Below are 8 point defects in crystals that contain cobalt with their defect formation energy and maximum atomic spin moment. Every value comes from a PBE calculation in GPAW.

| crystal | crystal structure | defect | defect formation energy (eV) | max. spin moment of an atom (μB) |
|---|---|---|---|---|
| Co3O4 | Fd-3m | N interstitial, cell of 29 atoms | 3.790 | 2.3 |
| VCo2MoSi2 | P-4m2 | Co-on-V antisite, cell of 24 atoms | 0.749 | 1.7 |
| Co3S4 | Fd-3m | S vacancy, cell of 27 atoms | 1.756 | 1.4 |
| BeCo | CsCl type | Co vacancy, cell of 31 atoms | 1.782 | 1.2 |
| AlCo | P4/mmm | Co vacancy, −0.5% biaxial strain in the (001) plane, cell of 31 atoms | 0.008 | 0.1 |
| CoAs3 | Im-3 | Co interstitial, cell of 33 atoms | 1.500 | 0.5 |
| FeCo2Si | Heusler | Co vacancy, cell of 31 atoms | 0.606 | 2.8 |
| VCoSi | half-Heusler | V-on-Co antisite, cell of 24 atoms | 4.143 | 1.0 |

Sorting by maximum atomic spin moment leaves the defect formation energy without a recognisable pattern. The largest maximum atomic spin moment belongs to the Co vacancy in FeCo2Si (2.8 μB), the smallest maximum atomic spin moment to the Co vacancy in AlCo (0.1 μB).

The energies below are for neutral defects, measured against the pure elements as the source and sink of atoms.